# Crystals that contain indium, calculated maximum zone-centre phonon frequency without LO shift and bulk modulus

The table lists maximum zone-centre phonon frequency without LO shift and bulk modulus for 17 crystals that contain indium, calculated with PBE in VASP 6.6.1. Not all of these crystals are necessarily possible to make. Calculations like these do not decide this, and some exist only on paper.

```
crystal                    max. phonon at Γ, no LO shift (cm⁻¹)  bulk modulus (GPa)
Li2LuInO4 (I-4m2)                                           522               92.29
Sc3AlIn2N6 (C2/m)                                           630              185.72
GaIn2Sb3 (I-4m2)                                            192               38.96
AlGa2In2As5 (R3m)                                           349               55.61
AlInCu2Se4 (P-3m1)                                          336               51.65
Al2GaIn2P5 (Cm)                                             416               71.38
Ga2In3As5 (Cm)                                              239               52.44
LaIn3 (Cu3Au type)                                          135               49.98
InFeO3 (cubic perovskite)                                   571              166.48
AlIn3SbP3 (Amm2)                                            392               55.85
GaIn3P4 (P-43m)                                             317               63.05
GaInAsN (Pmm2)                                              427               81.20
Al2In3BN6 (P31m)                                            893              158.59
GaIn2SbAs2 (I-4m2)                                          219               46.34
In2SbP (P3m1)                                               279               44.73
InBPN (P3m1)                                                904              125.07
GaIn4Sb5 (Cm)                                               187               37.93
```

Of the crystals listed, Sc3AlIn2N6 has the highest bulk modulus (185.72 GPa) and GaIn4Sb5 the lowest bulk modulus (37.93 GPa). The maximum zone-centre phonon frequency without LO shift and the bulk modulus largely follow each other: a higher maximum zone-centre phonon frequency without LO shift usually comes with a higher bulk modulus.

GaIn2Sb3 departs from this. Its maximum zone-centre phonon frequency without LO shift is higher than that of LaIn3 (192 cm⁻¹ against 135 cm⁻¹), yet its bulk modulus is lower (38.96 GPa against 49.98 GPa). The mean bulk modulus is 137.65 GPa for the 4 crystals that contain nitrogen and 63.59 GPa for the remainder.